For 10 crystals of space group Cm, the volume per atom and formation energy were calculated with PBE, using GPAW 26.7.0, and the results are collected in the following table. The mean atomic mass follows from the formula and is therefore not a calculated result.

| crystal | volume per atom (Å³) | formation energy (eV/atom) | mean atomic mass (u) |
|---|---|---|---|
| ZrSiC2 | 12.27 | -0.215 | 35.8 |
| Si7Ge3C4 | 14.44 | 0.202 | 33.0 |
| Ga4Sb3As | 28.40 | -0.184 | 89.9 |
| Bi3Sb5 | 33.95 | 0.010 | 154.5 |
| Cd5Hg3Te8 | 36.19 | -0.360 | 136.5 |
| Si3Ge4Sn3 | 26.20 | 0.090 | 73.1 |
| Ge2SnSe3 | 25.44 | -0.288 | 83.5 |
| Ga2InSbAs2 | 27.66 | -0.247 | 87.6 |
| GaIn4Sb5 | 34.80 | -0.136 | 113.8 |
| ZnNiSeS | 19.66 | -0.395 | 58.8 |

As the volume per atom increases, the mean atomic mass mostly increases too. An exception is Si7Ge3C4. Its volume per atom of 14.44 Å³ exceeds the 12.27 Å³ of ZrSiC2, but its mean atomic mass, 33.0 u, is lower than that of ZrSiC2, 35.8 u. Cd5Hg3Te8 shows the largest volume per atom in the table (36.19 Å³), while the smallest belongs to ZrSiC2 (12.27 Å³). A mean volume per atom of 17.64 Å³ is found for the 3 crystals that contain silicon, compared with 29.44 Å³ for the rest.